Here are 6 titanium-doped crystals with their substitution energy, distance to the site's neighbours and change in volume per atom. These values come from PET-OMat-S calculations run in UPET.

| crystal | crystal structure | defect | substitution energy (eV) | mean distance to neighbours (Å) | change in volume (%) |
|---|---|---|---|---|---|
| NbP | I4_1md | Ti-doped, cell of 36 atoms | −0.2 | 2.535 | −0.20 |
| TaNb3As2P2 | Cm | Ti-doped, cell of 24 atoms | −0.3 | 2.569 | −0.27 |
| ScTe | NiAs type | Ti-doped, cell of 36 atoms | 1.3 | 2.914 | −0.56 |
| Zr4Co7Ge6 | Im-3m | Ti-doped, cell of 34 atoms | 0.5 | 2.760 | −1.02 |
| ScNi2 | cubic Laves | Ti-doped, cell of 24 atoms | 0.6 | 2.850 | −1.09 |
| GeSn3O8 | P2 | Ti-doped, cell of 24 atoms | −4.2 | 1.989 | −2.09 |

Looking down the columns, crystals with a larger distance to the site's neighbours usually also show a higher substitution energy. Compare Ti-doped TaNb3As2P2 with Ti-doped NbP. Although Ti-doped TaNb3As2P2 has the larger distance to the site's neighbours, 2.569 Å against 2.535 Å, its substitution energy of −0.3 eV is lower than that of Ti-doped NbP, −0.2 eV. If you sort by substitution energy, Ti-doped ScTe comes out on top with 1.3 eV and Ti-doped GeSn3O8 at the bottom with −4.2 eV. These are neutral defects, with energies given for exchange of atoms with the pure elements.